**Volume per atom and band gap on the k-point mesh of crystals of four elements**

Calculations with PBE+U in VASP 6.6.1 supplied the volume per atom and band gap on the k-point mesh shown for the 17 crystals of four elements in this table. A gap below 0.1 eV counts as zero.

| crystal | structure | volume per atom (Å³) | gap on the k-point mesh (eV) |
|---|---|---|---|
| LaMnW2O8 | P-1 | 14.3 | 2.3 |
| Cr2Fe2Sb2O9 | P2_1/c | 13.7 | 2.4 |
| LuNiCuO4 | C2/c | 10.7 | 0.7 |
| RbCrCoF6 | C2/m | 16.0 | 2.7 |
| LaCo3Rh4O12 | Im-3 | 10.6 | 0.0 |
| Ba5Mn4MoO15 | Cmmm | 13.3 | 0.0 |
| VZn3Fe8O16 | P-4m2 | 11.2 | 0.0 |
| Li3V2FeO6 | P-1 | 9.4 | 1.6 |
| NaTi4Co3O12 | Immm | 10.4 | 0.0 |
| CsInNiF6 | Imma | 17.7 | 3.7 |
| Co3BSbO7 | Cm | 12.1 | 1.4 |
| V2FeGe2O8 | P2_1/c | 12.1 | 2.1 |
| GaTlNiF6 | P-31c | 13.7 | 3.8 |
| SrFe2Bi2O7 | R32 | 18.5 | 3.2 |
| RbGdNb2O7 | P4/mmm | 15.7 | 1.2 |
| BaCa2Fe6O12 | P-6 | 11.5 | 2.1 |
| BaV4Pb3O12 | R-3 | 12.4 | 1.0 |

The 3 crystals that contain fluorine have a mean band gap on the k-point mesh of 3.4 eV, while the remaining ones average 1.3 eV. Crystals with a larger volume per atom tend to have a larger band gap on the k-point mesh as well, though the trend is not strict. Not every pair follows it, however. For Ba5Mn4MoO15 the volume per atom is 13.3 Å³ and for Li3V2FeO6 it is 9.4 Å³, so Ba5Mn4MoO15 has the larger volume per atom, but its band gap on the k-point mesh of 0.0 eV is smaller than the 1.6 eV found for Li3V2FeO6.